Crystals of two elements: Fermi velocity and density of states near the Fermi level

Each of the 12 crystals of two elements in the table was calculated with PBE+D4 in VASP, and the rows give the resulting Fermi velocity and density of states near the Fermi level.

| crystal | structure | mean Fermi velocity (×10⁵ m/s) | DOS within 0.2 eV of the Fermi level (states/eV per atom) |
|---|---|---|---|
| BiSb | NiAs type | 7.350 | 0.453 |
| CuCl2 | R-3m | 1.442 | 1.118 |
| GaSe | NiAs type | 8.777 | 0.279 |
| SiC | WC type | 10.799 | 0.282 |
| MgZn | WC type | 10.756 | 0.314 |
| GaAs | rock salt | 9.586 | 0.545 |
| CuCl2 | P4/mmm | 4.297 | 0.552 |
| CuCl2 | fluorite | 1.696 | 1.572 |
| GaSe | rock salt | 10.100 | 0.400 |
| MgAg | CsCl type | 12.863 | 0.288 |
| AlSb | NiAs type | 8.339 | 0.363 |
| AlGa | R-3m | 14.266 | 0.398 |

The Fermi velocity and the density of states near the Fermi level move mostly in opposite directions: a higher Fermi velocity usually goes with a lower density of states near the Fermi level. The tendency does not hold for AlGa compared with GaSe (NiAs type). With 14.266 ×10⁵ m/s its Fermi velocity is higher than the 8.777 ×10⁵ m/s of GaSe (NiAs type), while its density of states near the Fermi level of 0.398 states/eV per atom is higher than 0.279 states/eV per atom.

If only the 3 crystals that contain chlorine are taken, the mean density of states near the Fermi level is 1.081 states/eV per atom. For the crystals that remain it is 0.369 states/eV per atom. The highest density of states near the Fermi level in this set belongs to CuCl2 (fluorite) (1.572 states/eV per atom) and the lowest to GaSe (NiAs type) (0.279 states/eV per atom).